For 11 crystals that contain aluminium I computed the elastic constant C12 and product of resistivity and mean free path using r2SCAN as implemented in the unnamed code. The values are collected below. I did not calculate the mean atomic mass. It comes from the chemical formula alone.

\begin{tabular}{lrrr}
\hline
crystal & C12 (GPa) & resistivity × mean free path (×10⁻¹⁶ Ω m²) & mean atomic mass (u) \\
\hline
TaAlWMo (F-43m) & 220 & 7.06 & 121.93 \\
TiTaAlRu (P4mm) & 88 & 8.97 & 89.22 \\
AlRu2W (Heusler) & 266 & 9.05 & 103.24 \\
TiNb2Al (P4/mmm) & 168 & 9.49 & 65.17 \\
AlCuPt2 (I-4m2) & 204 & 10.60 & 120.17 \\
Hf2AlCu (P4/mmm) & 93 & 12.95 & 111.88 \\
Al2NiRu (Heusler) & 153 & 13.30 & 53.43 \\
TaAlCoRu (P4mm) & 188 & 15.08 & 91.98 \\
Ti3AlC (Pm-3m) & 75 & 16.32 & 36.52 \\
YAl2 (cubic Laves) & 33 & 17.69 & 47.62 \\
AlIr (CsCl type) & 203 & 24.37 & 109.60 \\
\hline
\end{tabular}

AlRu2W has the highest elastic constant C12 in the table, 266 GPa, and YAl2 the lowest, 33 GPa. Crystals with a higher elastic constant C12 mostly have a higher mean atomic mass as well, though not without exceptions. An exception I find is TaAlCoRu, whose elastic constant C12 (188 GPa) is higher than that of Hf2AlCu (93 GPa) while its mean atomic mass (91.98 u) is lower than that of Hf2AlCu (111.88 u). I see the same kind of exception for AlRu2W and AlCuPt2. With 266 GPa, AlRu2W has a higher elastic constant C12 than AlCuPt2 with 204 GPa, but its mean atomic mass of 103.24 u is lower than the 120.17 u of AlCuPt2.